Here we have calculated the volume per atom, product of resistivity and mean free path and Fermi velocity for 7 crystals that contain palladium, using PBEsol as the method and the unnamed code as the program, and collected the results in a table.

| crystal | structure | volume per atom (Å³) | resistivity × mean free path (×10⁻¹⁶ Ω m²) | mean Fermi velocity (×10⁵ m/s) |
|---|---|---|---|---|
| TiPd3 | Cu3Au type | 14.5 | 31.706 | 2.54 |
| InCuPd2 | P4/mmm | 14.9 | 17.468 | 6.49 |
| NaPd | Fd-3m | 17.5 | 14.844 | 4.46 |
| InAuPdGe | P3m1 | 19.1 | 10.505 | 8.35 |
| PdPtSn2 | P-3m1 | 19.9 | 9.864 | 8.98 |
| In2Pd | antifluorite | 21.4 | 9.124 | 11.70 |
| CuPd2 | I4/mmm | 13.5 | 7.266 | 3.11 |

The Fermi velocity and the volume per atom generally go up together here: where the Fermi velocity is higher, the volume per atom is usually larger too. Not every pair follows the trend, however. InCuPd2 has a higher Fermi velocity than NaPd, with 6.49 ×10⁵ m/s compared with 4.46 ×10⁵ m/s, but its volume per atom of 14.9 Å³ is smaller than the 17.5 Å³ of NaPd. If we sort the table by volume per atom, In2Pd comes out on top with 21.4 Å³, and CuPd2 sits at the bottom with 13.5 Å³.